For 10 films with (100) faces I have put together the surface energy and density of states near the Fermi level below. None of these numbers are measured. They come from r2SCAN calculations run in the unnamed plane-wave code.

| crystal | crystal structure | film | surface energy (J/m²) | DOS within 0.2 eV of the Fermi level (states/eV per atom) |
|---|---|---|---|---|
| YRh2Ge2(100) | I4/mmm | 4.1 Å | 1.7 | 0.72 |
| TaMoO4(100) | Cmmm | 13.9 Å | 0.9 | 0.46 |
| TaPd8(100) | I4/mmm | 8.2 Å | 2.0 | 0.93 |
| AlCu(100) | C2/m | 8.9 Å | 1.5 | 0.32 |
| TiNiGe2(100) | Pmn2_1 | 9.7 Å | 1.2 | 0.52 |
| La4InTe3(100) | I4/mmm | 9.6 Å | 0.5 | 0.47 |
| Ti3CN2(100) | C2/m | 9.0 Å | 3.5 | 0.41 |
| TiTaSi4(100) | Amm2 | 7.1 Å | 1.9 | 0.41 |
| V8Au(100) | I4/mmm | 4.4 Å | 3.0 | 1.11 |
| LuC2(100) | I4/mmm | 8.8 Å | 1.4 | 0.31 |

The density of states near the Fermi level ranges from 0.31 states/eV per atom for LuC2(100) up to 1.11 states/eV per atom for V8Au(100). I could not find any clear connection between the surface energy and the density of states near the Fermi level in these crystals.